## Data set on crystals of space group Imm2 that contain indium: mean nearest-neighbour distance and density of states near the Fermi level

In the table, 6 crystals of space group Imm2 that contain indium are listed together with their mean nearest-neighbour distance and density of states near the Fermi level, obtained from PBE calculations performed in CP2K. The column of mean atomic mass is given for reference and follows from the formula alone.

```
crystal	mean nearest-neighbour distance (Å)	mean atomic mass (u)	DOS within 0.2 eV of the Fermi level (states/eV per atom)
Ga2InSbP2	2.478	73.00	0.0
In2BSb3	2.510	100.95	0.1
Ga2In3As2N3	2.252	67.58	0.1
Ga2InSbN2	2.184	67.34	0.2
AlInSbAs3	2.627	81.39	0.3
SrGa2In2	2.899	91.34	0.3
```

The mean atomic masses roughly follow the mean nearest-neighbour distances, with the higher mean atomic masses found mostly among the crystals of larger mean nearest-neighbour distance. This does not hold for AlInSbAs3 compared with In2BSb3. With a larger mean nearest-neighbour distance, 2.627 Å versus 2.510 Å, AlInSbAs3 nonetheless has a lower mean atomic mass, 81.39 u versus 100.95 u. The mean nearest-neighbour distances range from 2.184 Å for Ga2InSbN2 to 2.899 Å for SrGa2In2.